Calculations with PBE, run in VASP 6.6.1, provide the maximum atomic spin moment and outward shift of the neighbours of the 10 point defects in crystals that contain aluminium in the table below.

<table>
<tr><th>crystal</th><th>crystal structure</th><th>defect</th><th>max. spin moment of an atom (μB)</th><th>mean outward shift of neighbours (Å)</th></tr>
<tr><td>AlIn5N6</td><td>P3m1</td><td>In vacancy (site 1 of 5), cell of 35 atoms</td><td>0.5</td><td>0.227</td></tr>
<tr><td>Li2VAlO4</td><td>P2/m</td><td>V vacancy, cell of 31 atoms</td><td>1.2</td><td>0.139</td></tr>
<tr><td>Al5BN6</td><td>R3</td><td>Al vacancy (site 2 of 3), cell of 47 atoms</td><td>0.5</td><td>0.125</td></tr>
<tr><td>VAl3O6</td><td>R3</td><td>V vacancy, cell of 39 atoms</td><td>1.0</td><td>0.122</td></tr>
<tr><td>AlInCdO4</td><td>Imma</td><td>Cd-on-In antisite, cell of 28 atoms</td><td>0.1</td><td>0.071</td></tr>
<tr><td>AlN</td><td>wurtzite</td><td>N vacancy, −1.5% biaxial strain in the (0001) plane, cell of 35 atoms</td><td>0.1</td><td>-0.021</td></tr>
<tr><td>AlF3</td><td>R-3c</td><td>F vacancy, cell of 31 atoms</td><td>0.1</td><td>-0.030</td></tr>
<tr><td>Al5GaN6</td><td>Cm</td><td>N vacancy (site 6 of 6), cell of 35 atoms</td><td>0.2</td><td>-0.031</td></tr>
<tr><td>AlCo</td><td>CsCl type</td><td>Co vacancy, cell of 31 atoms</td><td>0.1</td><td>-0.062</td></tr>
<tr><td>ScAl2In3N6</td><td>P3m1</td><td>N vacancy (next to 1 In and 3 Sc), cell of 35 atoms</td><td>0.1</td><td>-0.064</td></tr>
</table>

Of all entries, the In vacancy in AlIn5N6 has the largest outward shift of the neighbours, at 0.227 Å, and the N vacancy in ScAl2In3N6 the smallest outward shift of the neighbours, at -0.064 Å. The maximum atomic spin moment and the outward shift of the neighbours tend to rise together: a larger maximum atomic spin moment usually comes with a larger outward shift of the neighbours. The N vacancy in Al5GaN6 runs against this tendency: its maximum atomic spin moment is larger than that of the Cd-on-In antisite in AlInCdO4 (0.2 μB against 0.1 μB), yet its outward shift of the neighbours is smaller (-0.031 Å against 0.071 Å). Splitting the table, we find a mean outward shift of the neighbours of 0.111 Å for the 3 crystals that contain oxygen and of 0.021 Å for all others.